For 6 crystals that contain nitrogen, the band gaps were computed with LDA using Elk, and the results are collected in the following table. Prior to these calculations, the structures had been relaxed using rVV10. The mean atomic mass in the table is not a calculated result but follows from the chemical formula.

| crystal | band gap (eV) | mean atomic mass (u) |
|---|---|---|
| B2AsN (P-6m2) | 0.0 | 27.6 |
| GaN (zinc blende) | 1.4 | 41.9 |
| BN (P-6m2) | 4.2 | 12.4 |
| BN (R3m) | 3.9 | 12.4 |
| B2SbN (P-6m2) | 0.0 | 39.3 |
| BN (P6_3/mmc) | 3.4 | 12.4 |

In general, the mean atomic mass is lower where the band gap is larger. Compare GaN and B2AsN: the band gap is larger for GaN (1.4 eV against 0.0 eV), whereas the mean atomic mass of GaN is higher (41.9 u against 27.6 u). This does not follow the tendency.

Band gaps calculated with LDA are usually smaller than measured ones.